## Results for crystals that contain nickel: density and volume per atom

In UPET, we ran PET-OMat-S calculations on 10 crystals that contain nickel. The table holds the resulting density and volume per atom. The mean atomic mass in the table is not a result of the calculations. It follows directly from the chemical formula.

```
crystal,structure,density (g/cm³),volume per atom (Å³),mean atomic mass (u)
ScNi2RuO6,R3,5.487,10.876,35.9
Fe5CoNi4,C2/m,8.482,11.216,57.3
Ni3Ru,R-3m,9.824,11.712,69.3
Ni3Pt,Cmmm,12.644,12.187,92.8
Ni5Pd2PtSi8,Pm,7.225,13.302,57.9
HfCoNiSi2,F222,8.705,13.440,70.5
NiPtMo2,Pmmm,12.888,14.356,111.4
Ni2RuPb,Heusler,12.142,14.553,106.4
Al4Ni,I4/mmm,3.782,14.630,33.3
MnNiRhSn,F-43m,9.396,14.812,83.8
```

Of all crystals in the table, NiPtMo2 has the highest density (12.888 g/cm³), and Al4Ni has the lowest density (3.782 g/cm³). On the whole, the density rises with the mean atomic mass: where the mean atomic mass is higher, the density is mostly higher too. Not every pair fits. Take Ni5Pd2PtSi8 (mean atomic mass 57.9 u, density 7.225 g/cm³) and Fe5CoNi4 (mean atomic mass 57.3 u, density 8.482 g/cm³): Ni5Pd2PtSi8 has the higher mean atomic mass, yet its density is lower. Ni5Pd2PtSi8 is less dense than Fe5CoNi4 although its atoms are heavier. The reason is that they take up more room, 13.302 Å³ per atom against 11.216 Å³, and density is the mean atomic mass divided by the volume per atom. On average, the density is 10.919 g/cm³ for the 3 crystals that contain platinum. For the remaining crystals it is 8.260 g/cm³.

These calculations cannot decide whether each crystal can be made in practice, and a few of them exist only on paper.